### Results for crystals that contain selenium: effective hole mass, effective electron mass and band gap

The table lists the effective hole mass, effective electron mass and band gap of 14 crystals that contain selenium, calculated with LDA in Quantum ESPRESSO. The structures entering these calculations are those obtained earlier by relaxation with PBEsol.

```
crystal              hole mass (mₑ)  electron mass (mₑ)  band gap (eV)
KLaSe2 (R-3m)                 0.586                0.59          2.113
Pb2SeSO6 (Pm)                 1.919                0.57          2.847
Na6AsPSe4S4 (P1)              0.822                0.48          0.880
LiScSeS (P-6m2)               0.635                1.04          0.719
ZnCdSe2 (P3m1)                0.156                0.06          0.481
MgZnCd2Se2S2 (P3m1)           0.311                0.12          1.181
CsSb2Se4 (P-1)                0.584                0.53          0.796
Zn3Be2Se4S (I-4m2)            0.330                0.16          1.790
MgHgSe2 (P-4m2)               0.141                0.06          0.424
ZnCd2SeS2 (P3m1)              0.238                0.08          0.463
MgCdSe2 (P3m1)                0.313                0.11          1.144
Zn3Te2Se (I-4m2)              0.169                0.07          0.909
CdSe2O5 (C2/c)                1.686                0.80          2.963
Cd2SeS (P-4m2)                0.164                0.06          0.508
```

The mean effective electron mass is 0.10 mₑ for the 5 crystals that contain zinc and 0.47 mₑ for the others. Crystals with a larger effective electron mass tend to have a larger effective hole mass as well, though not without exception. The tendency does not hold for LiScSeS and Pb2SeSO6. Although LiScSeS has a larger effective electron mass (1.04 mₑ, compared with 0.57 mₑ), its effective hole mass is smaller: 0.635 mₑ against 1.919 mₑ.